**Results for crystals that contain gallium, cohesive energies**

With PBEsol in VASP, the cohesive energies were calculated for 13 crystals that contain gallium. The results are listed in the table. Relaxation of the structures was done beforehand, with r2SCAN. No calculation gives the mean atomic mass. It is read from the formula.

```
crystal	mean atomic mass (u)	cohesive energy (eV/atom)
Be2GaCuS4 (I-42m)	35	4.4
LiGaO2 (R3m)	27	4.7
GaN (rock salt)	42	4.4
GaAgSe2 (P-4m2)	84	3.4
GaN (zinc blende)	42	4.8
Ga2S3 (Imm2)	47	3.9
Li3Al2GaO6 (Cm)	20	5.3
GaAgO2 (P3m1)	52	4.4
GaAlN2 (P3m1)	31	5.5
GaAs (zinc blende)	72	3.6
GaAlN2 (Pmc2_1)	31	5.5
Ga2Te3 (Imm2)	104	3.2
Ga2Se3 (Imm2)	75	3.6
```

The cohesive energy and the mean atomic mass tend to move in opposite directions. A higher cohesive energy is mostly found with a lower mean atomic mass. Against this tendency, the mean atomic mass of GaN (zinc blende) (42 u) is higher than that of Be2GaCuS4 (35 u), although GaN (zinc blende) has a higher cohesive energy (4.8 eV/atom against 4.4 eV/atom). Consider Ga2S3 3.9 eV/atom, Ga2Se3 3.6 eV/atom, Ga2Te3 3.2 eV/atom. One element is replaced by the next one down its group. The cohesive energy falls every time.